**Carbon vacancies and their calculated defect formation energy and density of states near the Fermi level**

The table below lists the defect formation energy and density of states near the Fermi level of 16 carbon vacancies, calculated with PBEsol in VASP.

<table>
<tr><th>crystal</th><th>crystal structure</th><th>defect</th><th>defect formation energy (eV)</th><th>DOS within 0.4 eV of the Fermi level (states/eV per atom)</th></tr>
<tr><td>YC6</td><td>P6_3/mmc</td><td>C vacancy, cell of 41 atoms</td><td>2.31</td><td>0.2</td></tr>
<tr><td>Hf4CN3</td><td>Cmmm</td><td>C vacancy, cell of 31 atoms</td><td>2.18</td><td>0.3</td></tr>
<tr><td>ZrAlWC</td><td>P-6m2</td><td>C vacancy, cell of 31 atoms</td><td>2.18</td><td>0.6</td></tr>
<tr><td>Al2CS</td><td>R-3m</td><td>C vacancy, cell of 27 atoms</td><td>1.98</td><td>0.2</td></tr>
<tr><td>ZrHfCN</td><td>R3m</td><td>C vacancy, cell of 27 atoms</td><td>1.73</td><td>0.3</td></tr>
<tr><td>Hf2NbCN2</td><td>P3m1</td><td>C vacancy, cell of 23 atoms</td><td>1.56</td><td>0.3</td></tr>
<tr><td>Zr4Hf4C3N5</td><td>Cm</td><td>C vacancy (next to 3 Hf and 3 Zr), cell of 31 atoms</td><td>1.55</td><td>0.3</td></tr>
<tr><td>TaC</td><td>P6_3mc</td><td>C vacancy (site 2 of 2), cell of 31 atoms</td><td>1.43</td><td>0.4</td></tr>
<tr><td>HfC</td><td>rock salt</td><td>C vacancy, cell of 31 atoms</td><td>1.40</td><td>0.2</td></tr>
<tr><td>TaMoC2</td><td>P-6m2</td><td>C vacancy, cell of 35 atoms</td><td>1.32</td><td>0.5</td></tr>
<tr><td>Zr2CN</td><td>Pmmm</td><td>C vacancy, +3% biaxial strain in the (100) plane, cell of 31 atoms</td><td>1.13</td><td>0.3</td></tr>
<tr><td>HfNbC2</td><td>P4/mmm</td><td>C vacancy (next to 4 Hf and 2 Nb), cell of 31 atoms</td><td>1.09</td><td>0.3</td></tr>
<tr><td>ZrNbC2</td><td>R-3m</td><td>C vacancy, cell of 27 atoms</td><td>0.52</td><td>0.3</td></tr>
<tr><td>Si2Ge3C</td><td>Cm</td><td>C vacancy (next to 1 Ge and 3 Si), cell of 35 atoms</td><td>-0.69</td><td>0.1</td></tr>
<tr><td>BaPd2TeC</td><td>P4mm</td><td>C vacancy, cell of 29 atoms</td><td>-1.90</td><td>0.4</td></tr>
<tr><td>Si3C</td><td>P3m1</td><td>C vacancy, cell of 35 atoms</td><td>-2.11</td><td>0.2</td></tr>
</table>

Of the crystals listed, the C vacancy in YC6 has the highest defect formation energy, at 2.31 eV, while the C vacancy in Si3C has the lowest, at -2.11 eV. The defect formation energy and the density of states near the Fermi level vary largely independently of each other in these data. The defects are neutral, and their energies refer to atoms exchanged with the pure elements.